# Calculated change in volume per atom and distance to the site's neighbours of point defects in crystals that contain bismuth

Collected here are the change in volume per atom and distance to the site's neighbours of 8 point defects in crystals that contain bismuth, as obtained from PBE+D4 calculations in CP2K.

```
crystal    crystal structure                                                                defect  change in volume (%)  mean distance to neighbours (Å)
BiTe                   P-3m1                                                              16.7% Se                −2.296                           3.0981
Bi2Te3                  R-3m                                             I-doped, cell of 35 atoms                 0.949                           3.2601
Bi4Te3                  R-3m                                                               8.33% P                −2.428                           3.0185
BiSbTe3                 R-3m                                                               16.7% P                −7.694                           2.7408
BiSb3Te6                 R3m                                                               5.56% P                −2.050                           2.6729
Ba2Ag2BiP              P-6m2                                                              5.56% Cs                 0.950                           3.6745
Bi4Se3                  R-3m  Te-doped, +0.8% biaxial strain in the (0001) plane, cell of 28 atoms                 0.816                           3.1769
Bi3TeSe2               P-3m1                                                                 25% P                −3.107                           2.7764
```

Where the change in volume per atom is larger, the distance to the site's neighbours is mostly larger too. BiSb3Te6 with 5.56% P and Bi4Te3 with 8.33% P run against this tendency: the change in volume per atom of BiSb3Te6 with 5.56% P is larger (−2.050 % against −2.428 %), yet its distance to the site's neighbours is smaller (2.6729 Å against 3.0185 Å). At one end of the range lies Ba2Ag2BiP with 5.56% Cs, with a distance to the site's neighbours of 3.6745 Å. At the other lies BiSb3Te6 with 5.56% P, with 2.6729 Å.